# Maximum zone-centre phonon frequency without LO shift, formation energy and minimum optical phonon frequency for a set of crystals that contain calcium

UPET calculations at the PET-OMAD-S level gave the maximum zone-centre phonon frequency without LO shift, formation energy and minimum optical phonon frequency of 11 crystals that contain calcium shown in the table.

| crystal | max. phonon at Γ, no LO shift (cm⁻¹) | formation energy (eV/atom) | min. optical phonon at Γ (cm⁻¹) |
|---|---|---|---|
| CaHg5 (P6/mmm) | 156.8 | -0.20 | -33 |
| CaRu4Sn6 (I-42m) | 272.1 | -0.31 | 75 |
| CaZn2N2 (P-3m1) | 463.2 | -0.51 | 152 |
| CaScGeH (P-6m2) | 1107.9 | -0.59 | 94 |
| Ca2Si2As3Br3 (Cm) | 401.9 | -0.70 | -35 |
| CaMgC2N4 (C2/m) | 2076.9 | -0.81 | 168 |
| CaCuP (P6_3/mmc) | 301.2 | -0.90 | 101 |
| CaLiAs (P-62m) | 379.1 | -1.08 | 120 |
| Na2Ca3Te4 (P-43m) | 225.6 | -1.18 | 38 |
| Ca2AsCl (R-3m) | 239.3 | -1.69 | 82 |
| CaCl2 (Pbcn) | 249.2 | -2.45 | 44 |

The values show no clear connection between formation energy and maximum zone-centre phonon frequency without LO shift. CaHg5 has the highest formation energy (-0.20 eV/atom) and CaCl2 the lowest (-2.45 eV/atom). A negative number in the column of phonon frequencies stands for an imaginary frequency. Such a frequency means that this form of the structure is not stable. Whether all of these crystals can actually be made is not shown by such calculations. Several exist only on paper.